## Results on volume per atom and formation energy for crystals of space group Cm that contain lead

For 13 crystals of space group Cm that contain lead, the volume per atom and formation energy have been calculated with PBE, using CP2K 2026.2. The results are collected in the table below.

| crystal | volume per atom (Å³) | formation energy (eV/atom) |
|---|---|---|
| Si3SnPbC3 | 16.21 | 0.631 |
| Si2SnPbAs2P2 | 20.53 | 0.081 |
| SiGe2PbS5 | 23.23 | -0.289 |
| Si3Pb5C2 | 24.41 | 0.453 |
| Si4Ge7Pb3 | 26.27 | 0.185 |
| SiGe2PbSe5 | 26.46 | -0.205 |
| Zn2Pb3Se2S3 | 28.21 | -0.562 |
| Sr2Pb2As3Cl3 | 29.42 | -1.061 |
| Cd5PbTeSe2S3 | 30.67 | -0.547 |
| SnPbTeSe | 31.79 | -0.422 |
| SiGe2PbTe5 | 32.97 | -0.005 |
| Pb2TeSe | 34.51 | -0.484 |
| Ba3SrPb4 | 41.90 | -0.587 |

At the upper end of the range, Si3SnPbC3 reaches a formation energy of 0.631 eV/atom. At the lower end stands Sr2Pb2As3Cl3, with -1.061 eV/atom. On the whole, formation energy and volume per atom move in opposite directions across the table, although individual crystals depart from this. This does not hold for SiGe2PbTe5 and Zn2Pb3Se2S3. The formation energy is -0.005 eV/atom for SiGe2PbTe5 and -0.562 eV/atom for Zn2Pb3Se2S3, while the volume per atom is 32.97 Å³ and 28.21 Å³, so the volume per atom of SiGe2PbTe5 is larger.